This table collects calculated surface energy and mean nearest-neighbour distance for 9 films that contain aluminium, obtained with MACE-MPA-0 in MACE.

| crystal | crystal structure | film | surface energy (J/m²) | mean nearest-neighbour distance (Å) |
|---|---|---|---|---|
| AlAs(110) | zinc blende | 4.0 Å | 0.6 | 2.432 |
| NaAlSi(100) | P4/nmm | 6.1 Å | 0.7 | 2.707 |
| Al3NiPtRh(100) | Amm2 | 6.3 Å | 1.4 | 2.532 |
| AlGaIn2Sb4(11-20) | R3m | 11.4 Å | 0.4 | 2.730 |
| AlBN2(11-20) | R3m | 5.7 Å | 0.5 | 1.552 |
| AlGaO3(11-20) | R3c | 9.8 Å | 1.6 | 1.863 |
| Al2GaSb3(010) | Imm2 | 13.2 Å | 0.5 | 2.666 |
| HfAl3(100) | I4/mmm | 9.8 Å | 1.6 | 2.801 |
| AlGaBiSb(11-20) | R3m | 9.0 Å | 0.4 | 2.700 |

The mean surface energy is 0.4 J/m² among the 3 crystals that contain antimony and 1.1 J/m² among the others. The mean nearest-neighbour distance does not follow the surface energy in any clear way here.